## Density, volume per atom and minimum direct gap in crystals of two elements

Listed below are 17 crystals of two elements with their density, volume per atom and minimum direct gap, as computed with HSE06+D3(BJ) in VASP 6.6.1.

```
crystal    structure  density (g/cm³)  volume per atom (Å³)  minimum direct gap (eV)
Se2C          rutile             3.22                  29.3                    2.870
InSe             R3m             5.73                  28.1                    1.150
CdSe        wurtzite             5.72                  27.8                    1.666
CdSe     zinc blende             5.73                  27.7                    1.605
CdSe        P6_3/mmc             6.02                  26.4                    1.475
CS2           rutile             1.60                  26.3                    3.808
InS              R3m             4.83                  25.2                    1.703
HgS           P3_221             8.42                  22.9                    2.141
CdSe       NiAs type             7.16                  22.2                    1.089
SnS2          P6_3mc             4.66                  21.7                    2.384
ZnS           P6_222             4.69                  17.3                    3.118
WO2              R3m            10.86                  11.0                    2.343
TiO2             R3m             4.09                  10.8                    2.731
MoO2             R3m             6.55                  10.8                    2.276
CrO2             R3m             5.02                   9.3                    2.074
H4C5          P2_1/c             1.29                   9.2                    4.059
SiO2       CdI2 type             3.65                   9.1                    8.852
```

Where the density is higher, the minimum direct gap is mostly smaller. Although WO2 has a higher density than InSe (10.86 g/cm³ and 5.73 g/cm³), its minimum direct gap of 2.343 eV is larger than the 1.150 eV of InSe. In addition, HgS has a higher density than CdSe (zinc blende) (8.42 g/cm³ and 5.73 g/cm³, respectively) but a larger minimum direct gap (2.141 eV and 1.605 eV, respectively), which constitutes a further exception. For CrO2 5.02 g/cm³, MoO2 6.55 g/cm³, WO2 10.86 g/cm³, which differ only in one element taken from successive periods of the same group, the density increases steadily.